**Mean nearest-neighbour distance, longitudinal speed of sound and density for a set of crystals that contain tellurium: calculated values**

The table below lists the mean nearest-neighbour distance, longitudinal speed of sound and density of 16 crystals that contain tellurium, calculated with PET-OMAD-S in UPET 0.3.1. The column for mean atomic mass is computed from the formula of each crystal and is independent of the method used.

```
crystal                mean nearest-neighbour distance (Å)  longitudinal speed of sound (km/s)  density (g/cm³)  mean atomic mass (u)
AlGaTeS2 (Cc)                                       2.3394                                 3.8            3.833                 57.69
Zn4TeSe2S (Cm)                                      2.4001                                 4.3            5.255                 72.39
Li2AlGaTe4 (I-4)                                    2.6488                                 3.1            4.389                 77.62
Zn3CdHgTe5 (Cc)                                     2.6677                                 3.3            6.265                114.71
Mg3Te2Se (P3m1)                                     2.6745                                 3.8            3.657                 67.85
TeSe (C2)                                           2.6845                                 3.2            6.167                103.29
ZnCd6Te6Se (Cm)                                     2.7131                                 3.3            5.803                113.17
ScNbSiGeTe8 (Cm)                                    2.7142                                 3.0            6.397                104.95
ZnCdHgTe3 (P3m1)                                    2.7230                                 3.1            6.529                126.86
MgGeTeSe (P4/mmm)                                   2.8403                                 4.4            5.409                 75.88
Cd3Pb9Te6Se4S2 (C2/m)                               2.9946                                 3.0            8.059                139.48
La4TeS3 (Pm-3m)                                     2.9995                                 4.5            5.995                 97.43
Pb4TeSe3 (Pm-3m)                                    3.1019                                 3.0            8.299                149.16
Sn3PbTe4 (Pm-3m)                                    3.1632                                 3.2            7.042                134.22
Sr2CaTe3 (P-3m1)                                    3.2317                                 3.7            4.823                 99.69
Sr3SnTe4 (Pm-3m)                                    3.2650                                 3.5            5.319                111.50
```

The 3 crystals that contain lead have a mean longitudinal speed of sound of 3.1 km/s, compared with 3.6 km/s for the remaining ones. Crystals with a higher longitudinal speed of sound tend to have a lower mean atomic mass, although the relation is not strict. Not every pair follows the trend, however. Sr3SnTe4 has a higher longitudinal speed of sound than Li2AlGaTe4, with 3.5 km/s compared with 3.1 km/s, but its mean atomic mass of 111.50 u is higher than the 77.62 u of Li2AlGaTe4.